We calculated elastic constant C11, volume per atom and formation energy for 13 crystals of space group P6_3/mmc with r2SCAN, using the unnamed plane-wave code. The table gives the results.

| crystal | C11 (GPa) | volume per atom (Å³) | formation energy (eV/atom) |
|---|---|---|---|
| ZnWN2 | 582.17 | 9.8 | −0.412 |
| TiMoN2 | 552.71 | 9.8 | −1.077 |
| Nb3AlC2 | 405.33 | 13.4 | −0.682 |
| Ti3AlC2 | 379.21 | 12.7 | −0.929 |
| Nb2GaC | 324.12 | 14.4 | −0.636 |
| Al2GeC | 292.55 | 13.1 | −0.056 |
| Zr2HfC | 266.72 | 18.5 | −0.531 |
| Ga2CS | 252.97 | 13.1 | 0.233 |
| ScZn4InO7 | 237.67 | 12.3 | −2.043 |
| CuScO2 | 224.35 | 12.7 | −2.602 |
| TaPbS2 | 168.58 | 22.0 | −1.027 |
| Zr2RuSi | 111.86 | 18.9 | −0.277 |
| LiNbCl3 | 44.00 | 28.2 | −1.332 |

In most cases, the volume per atom decreases as the elastic constant C11 increases. An exception: the elastic constant C11 of Nb3AlC2 is higher than that of ScZn4InO7 (405.33 GPa against 237.67 GPa), whereas its volume per atom is larger (13.4 Å³ against 12.3 Å³). The elastic constant C11 ranges from 44.00 GPa for LiNbCl3 to 582.17 GPa for ZnWN2.